Comparing crystals of three elements by Debye temperature and elastic constant C44

Using SevenNet-l3i5 in SevenNet 0.13.0, we calculated the Debye temperature and elastic constant C44 of 15 crystals of three elements, and the results are collected in the table below. The mean atomic mass needs no calculation of this kind, as it follows from the formula alone.

| crystal | structure | elastic Debye temperature (K) | mean atomic mass (u) | C44 (GPa) |
|---|---|---|---|---|
| SiGe5N8 | R-3m | 771 | 35.9 | 136.96 |
| MnCo4Ni3 | P-4m2 | 474 | 58.3 | 132.92 |
| SiCO4 | I4_1md | 778 | 17.3 | 112.89 |
| CrW7N8 | P3m1 | 443 | 90.7 | 110.46 |
| Al3InO6 | R3 | 715 | 29.2 | 94.51 |
| Mo2SiC | P-6m2 | 471 | 58.0 | 78.24 |
| Co6NiPt | P-6m2 | 375 | 75.9 | 55.55 |
| Cu6PdSn | P4/mmm | 275 | 75.8 | 49.60 |
| CdGeN2 | R3m | 372 | 53.3 | 43.82 |
| GaCoO3 | cubic perovskite | 369 | 35.3 | 41.21 |
| Sr2NF | Fd-3m | 332 | 52.1 | 36.57 |
| ZnCuO2 | P-4m2 | 269 | 40.2 | 32.00 |
| Al7Co4Ag3 | P3m1 | 324 | 53.4 | 31.76 |
| SrMgGe | half-Heusler | 222 | 61.5 | 10.10 |
| BaTiTe3 | P6_3/mmc | 122 | 113.6 | 4.86 |

No crystal in the table has a Debye temperature above that of SiCO4, which comes to 778 K, and none falls below that of BaTiTe3, at 122 K. A higher elastic constant C44 tends to go with a higher Debye temperature in this table. The comparison of Cu6PdSn with GaCoO3 goes against the trend. With 49.60 GPa to 41.21 GPa, Cu6PdSn has the higher elastic constant C44, but with 275 K to 369 K, its Debye temperature is the lower of the two.